## Crystals of three elements, net spin moment per atom and formation energy

The table below lists 6 crystals of three elements with their net spin moment per atom and formation energy. All values were calculated with PBE+U in VASP.

```
crystal              net moment per atom (μB)  formation energy (eV/atom)
BaFeF4 (Cmc2_1)                          0.00                      -3.407
KV3O8 (P2_1/m)                           0.00                      -2.369
RbFe3F10 (I-42m)                         0.00                      -2.537
MnRu2O4 (I4_1/amd)                       0.54                      -1.376
LuCoO3 (Pnma)                            0.00                      -2.700
Gd2Al3Ni (P6_3/mmc)                      2.54                      -0.499
```

Of all crystals here, BaFeF4 comes out with the lowest formation energy, -3.407 eV/atom. At the other end is Gd2Al3Ni, with -0.499 eV/atom. On the whole, a higher formation energy tends to come with a larger net spin moment per atom.